Computed minimum optical phonon frequency and basal-plane phonon-limited resistivity at 300 K for crystals that contain aluminium

This table gives calculated minimum optical phonon frequency and basal-plane phonon-limited resistivity at 300 K for 9 crystals that contain aluminium. The calculations used PBEsol and were run in the unnamed plane-wave code.

| crystal | structure | min. optical phonon at Γ (cm⁻¹) | basal-plane phonon-limited resistivity at 300 K (μΩ cm) |
|---|---|---|---|
| Al2CuAg | P3m1 | 74.73 | 8.7 |
| NbAlCuAg | P4mm | 123.58 | 9.1 |
| NbAlWC | P-6m2 | 67.38 | 15.3 |
| AlCuRh2 | P4/mmm | 95.94 | 15.3 |
| TiAlNiRu | P4mm | 170.87 | 15.9 |
| TiTaAl2 | I4/mmm | 135.53 | 18.7 |
| TiAlCu2 | P4mm | 178.08 | 23.8 |
| Nb4AlSiN2 | P-6m2 | 85.78 | 42.7 |
| Ti2Al2Cu2PtIr | P-4m2 | 55.80 | 84.8 |

Among these crystals, TiAlCu2 shows the highest minimum optical phonon frequency (178.08 cm⁻¹), while Ti2Al2Cu2PtIr shows the lowest (55.80 cm⁻¹). Within this set, the minimum optical phonon frequency does not follow the basal-plane phonon-limited resistivity at 300 K in any recognizable way. Taken as a group, the 4 crystals that contain titanium average 135.07 cm⁻¹ in minimum optical phonon frequency. The others average 89.48 cm⁻¹.